# Crystals of space group I4/mmm: band gap and effective hole mass

The table below lists band gap and effective hole mass for 6 crystals of space group I4/mmm. All values were calculated at the WC level with FLEUR MaX-R8.1. All calculations used geometries relaxed beforehand with PBE.

<table>
<tr><th>crystal</th><th>band gap (eV)</th><th>hole mass (mₑ)</th></tr>
<tr><td>Y2ScAlN4</td><td>0.4</td><td>0.353</td></tr>
<tr><td>Y2ScInN4</td><td>0.4</td><td>0.248</td></tr>
<tr><td>Sr4Sb2O</td><td>1.0</td><td>0.265</td></tr>
<tr><td>Li4AgI5</td><td>1.4</td><td>0.443</td></tr>
<tr><td>Zr2Pb3O7</td><td>2.0</td><td>0.558</td></tr>
<tr><td>K2NaCl3</td><td>4.8</td><td>1.926</td></tr>
</table>

There is a tendency for the effective hole mass to be larger in crystals whose band gap is larger, with some exceptions. A counterexample is Sr4Sb2O against Y2ScAlN4: its band gap is larger (1.0 eV against 0.4 eV), but its effective hole mass of 0.265 mₑ is smaller than the 0.353 mₑ of Y2ScAlN4. The effective hole mass ranges from 0.248 mₑ for Y2ScInN4 to 1.926 mₑ for K2NaCl3.